For 8 sheets that contain silicon we have calculated the electron affinity and energy above the bulk with r2SCAN+D3(BJ), using VASP 6.6.1, and the results are collected in the following table.

| crystal | form | electron affinity (eV) | energy above the bulk (J/m²) |
|---|---|---|---|
| SiH | 4 layers | 2.98 | 0.18 |
| SiS2 | single layer | 3.75 | 0.29 |
| SiP | 2 layers | 3.96 | 0.31 |
| SiP2 | 2 layers | 4.20 | 0.34 |
| CrSiTe3 | single layer | 4.44 | 0.32 |
| InSiTe3 | 3 layers | 4.57 | 0.29 |
| ScSiTe3 | 2 layers | 4.75 | 0.29 |
| ScSiSe3 | single layer | 4.86 | 0.30 |

In this set of crystals, knowing the energy above the bulk tells us little about the electron affinity. The two show no clear connection. Of all the crystals in the table, SiP2 has the highest energy above the bulk, 0.34 J/m², and SiH the lowest, 0.18 J/m².